Calculated distance to the site's neighbours and substitution energy of point defects in crystals that contain yttrium

Calculations with PET-OMat-S+D3(BJ), run in UPET, provide the distance to the site's neighbours and substitution energy of the 14 point defects in crystals that contain yttrium listed below.

| crystal | crystal structure | defect | mean distance to neighbours (Å) | substitution energy (eV) |
|---|---|---|---|---|
| YAl2N3 | P-3m1 | Ti-doped, cell of 24 atoms | 2.1193 | −0.89 |
| YSc2InN4 | Pmmm | Ge-doped, cell of 32 atoms | 2.1602 | 0.57 |
| Y2Ge2O7 | Fd-3m | Bi-doped, cell of 44 atoms | 2.1650 | 3.59 |
| YScInN3 | P3m1 | Ga-doped, cell of 24 atoms | 2.2646 | −0.12 |
| YAlN2 | R-3m | Mg-doped, cell of 28 atoms | 2.2792 | 1.87 |
| Y2O3 | C2/m | Ta-doped, cell of 45 atoms | 2.2938 | 4.68 |
| LaY2Sc3O9 | Cm | Ca-doped, cell of 30 atoms | 2.4314 | 3.05 |
| Y2MgS4 | spinel | Ti-doped, cell of 28 atoms | 2.5187 | 2.45 |
| LuYO3 | P3m1 | Ba-doped, +1% biaxial strain in the (0001) plane, cell of 30 atoms | 2.5270 | 5.20 |
| Y4As2S3 | P-6m2 | Zr-doped, cell of 27 atoms | 2.5542 | 1.34 |
| YPtSb | half-Heusler | As-doped, cell of 24 atoms | 2.8188 | 0.43 |
| Cs2YAgCl6 | Fm-3m | Te-doped, cell of 30 atoms | 2.8544 | 3.48 |
| Na3CaYSe4 | P-43m | Sr-doped, cell of 36 atoms | 3.0494 | 0.62 |
| YIO | P4/nmm | S-doped, cell of 24 atoms | 3.6339 | 1.44 |

At the upper end of the range of substitution energies stands Ba-doped LuYO3 with 5.20 eV, and at the lower end Ti-doped YAl2N3 with −0.89 eV. Knowing the distance to the site's neighbours of a crystal in the table gives little indication of its substitution energy. Each defect is taken to be neutral, and its energy is for atoms exchanged with the pure elements.